Listed below are the electron affinity and minimum direct gap of 13 sheets that contain sulfur, as calculated in GPAW with local orbitals with PBE.

```json
[
  {"crystal": "In6TeSe3S2", "electron affinity (eV)": 4.21, "minimum direct gap (eV)": 1.538},
  {"crystal": "Al6TeSe3S2", "electron affinity (eV)": 3.57, "minimum direct gap (eV)": 2.060},
  {"crystal": "Ga6TeSe3S2", "electron affinity (eV)": 3.59, "minimum direct gap (eV)": 2.045},
  {"crystal": "Sb4Te2Se3S", "electron affinity (eV)": 4.47, "minimum direct gap (eV)": 0.812},
  {"crystal": "GeS", "electron affinity (eV)": 3.34, "minimum direct gap (eV)": 2.007},
  {"crystal": "Bi4Te2Se3S", "electron affinity (eV)": 4.65, "minimum direct gap (eV)": 1.185},
  {"crystal": "ZrHf3S8", "electron affinity (eV)": 5.26, "minimum direct gap (eV)": 1.151},
  {"crystal": "Sb2S3", "electron affinity (eV)": 4.19, "minimum direct gap (eV)": 1.468},
  {"crystal": "Zr4Se7S", "electron affinity (eV)": 5.19, "minimum direct gap (eV)": 0.444},
  {"crystal": "WMoS4", "electron affinity (eV)": 4.16, "minimum direct gap (eV)": 1.722},
  {"crystal": "NbReWS6", "electron affinity (eV)": 4.47, "minimum direct gap (eV)": 1.386},
  {"crystal": "TiSn2S6", "electron affinity (eV)": 5.83, "minimum direct gap (eV)": 0.951},
  {"crystal": "ZrTi3S8", "electron affinity (eV)": 5.73, "minimum direct gap (eV)": 0.232}
]
```

Of the crystals in the table, Al6TeSe3S2 has the largest minimum direct gap (2.060 eV) and ZrTi3S8 the smallest (0.232 eV). As a general tendency, rather than a rule, the crystals with a larger electron affinity are those with a smaller minimum direct gap. Compared with Sb4Te2Se3S, ZrHf3S8 has the larger electron affinity (5.26 eV against 4.47 eV) and nevertheless the larger minimum direct gap (1.151 eV against 0.812 eV), contrary to the tendency. Another case of this kind concerns TiSn2S6 and Zr4Se7S. Of the two, TiSn2S6 has the larger electron affinity, 5.83 eV as opposed to 5.19 eV, whereas its minimum direct gap is larger: 0.951 eV against 0.444 eV for Zr4Se7S. Among the 3 crystals that contain zirconium, the minimum direct gap averages 0.609 eV, whereas the remaining crystals average 1.517 eV.